The following table holds calculated values. It gives the elastic constant C44 and elastic constant C12 for 10 crystals that contain aluminium. The calculations used PBE in Quantum ESPRESSO.

```
crystal       structure  C44 (GPa)  C12 (GPa)
Al4AsP3           P-43m         58      56.63
AlH3               R-3c         50     -19.01
La2AlBiO6           R-3         32     102.09
AlNi3        Cu3Au type        131     151.42
GaAl3N4           P-43m        168     147.16
TiTaAl5Co        P4/mmm         94     123.41
Al2Pt      antifluorite         45     108.92
Ga3AlN4           Pm-3m        224     163.75
InAlSb2           P-4m2         30      17.60
ScAlCu2O4         P-3m1         28      85.38
```

Crystals with a higher elastic constant C44 mostly have a higher elastic constant C12 as well. AlH3 and ScAlCu2O4 form an exception. AlH3 has the higher elastic constant C44 of the two, with 50 GPa against 28 GPa. Its elastic constant C12, however, is lower, with -19.01 GPa against 85.38 GPa.